This file holds density, net spin moment per atom and volume per atom for 18 crystals of two elements. The values come from PW91 calculations run in SIESTA 5.4.2. The mean atomic mass is given by the formula of each crystal. It is not a result of the calculations.

```
crystal    structure  density (g/cm³)  net moment per atom (μB)  mean atomic mass (u)  volume per atom (Å³)
MnZn3     Cu3Au type             7.82                     0.659                    63                  13.3
FeCu          P4/mmm             8.28                     1.378                    60                  12.0
MnFe2           Fmmm             8.17                     1.779                    56                  11.3
FeNi          P4/mmm             8.41                     1.668                    57                  11.3
LaNi5         P6/mmm             8.37                     0.242                    72                  14.3
MnPd3     Cu3Au type            10.26                     1.142                    94                  15.1
TiAu       CsCl type            11.63                     0.524                   122                  17.5
Ni3Pt           Cmmm            12.55                     0.580                    93                  12.3
CoCu         WC type             8.90                     0.800                    61                  11.4
Fe2Ni      CdI2 type             8.17                     1.978                    57                  11.5
Mn2P           P-62m             6.63                     1.203                    47                  11.8
FeCo3     Cu3Au type             8.67                     1.876                    58                  11.1
MnF2          rutile             3.87                     1.667                    31                  13.3
LaCo5         P6/mmm             8.26                     1.171                    72                  14.5
Fe2Ni    cubic Laves             7.97                     1.722                    57                  11.8
MnNi3     Cu3Au type             8.47                     1.259                    58                  11.3
Sc2V           P-6m2             3.87                     0.334                    47                  20.1
CrN        rock salt             6.05                     1.333                    33                   9.1
```

In most cases, the volume per atom is smaller where the net spin moment per atom is larger. This is a tendency, not a rule. One exception is MnF2. It has a larger net spin moment per atom than CoCu (1.667 μB against 0.800 μB), but its volume per atom is larger (13.3 Å³ against 11.4 Å³). The net spin moment per atom is largest for Fe2Ni (CdI2 type) and smallest for LaNi5. The values are 1.978 μB and 0.242 μB. The 6 crystals that contain iron have a mean net spin moment per atom of 1.733 μB. The others have a mean of 0.909 μB.